## Debye temperature and bulk modulus of crystals that contain tin

The table below lists the Debye temperature and bulk modulus of 13 crystals that contain tin, calculated with PET-OMat-S in UPET 0.3.1.

| crystal | structure | elastic Debye temperature (K) | bulk modulus (GPa) |
|---|---|---|---|
| Ti2FeNiSn2 | P-4m2 | 301 | 112.6 |
| Fe5SnN6 | C2/m | 490 | 222.9 |
| Zr5Sn3 | P6_3/mcm | 299 | 99.9 |
| HfSnS4 | P-4m2 | 262 | 39.7 |
| LaRhSn3 | I4mm | 187 | 74.1 |
| Fe2CoSn | F-43m | 382 | 142.7 |
| MgZnGeSnN4 | P1 | 523 | 134.0 |
| Sc6InSnC2 | Fm-3m | 513 | 98.0 |
| HfSnC2 | P3m1 | 348 | 136.7 |
| MnNi6Sn | Fm-3m | 420 | 166.5 |
| Si4Ge2SnC3 | I-4m2 | 514 | 113.8 |
| CuAg5Sn2 | Pmm2 | 145 | 73.9 |
| Ni3Au5Sn8 | P-3m1 | 197 | 83.0 |

Of all entries, HfSnS4 has the lowest bulk modulus at 39.7 GPa, and Fe5SnN6 the highest at 222.9 GPa. As a rule, though with some exceptions, the crystals with the higher bulk moduli also have the higher Debye temperatures.

For HfSnC2 (bulk modulus 136.7 GPa, Debye temperature 348 K) and Sc6InSnC2 (bulk modulus 98.0 GPa, Debye temperature 513 K), the tendency fails: the higher bulk modulus belongs to HfSnC2, yet its Debye temperature is lower. Ti2FeNiSn2 and Si4Ge2SnC3 differ little in bulk modulus (112.6 GPa and 113.8 GPa) but clearly in Debye temperature (301 K and 514 K).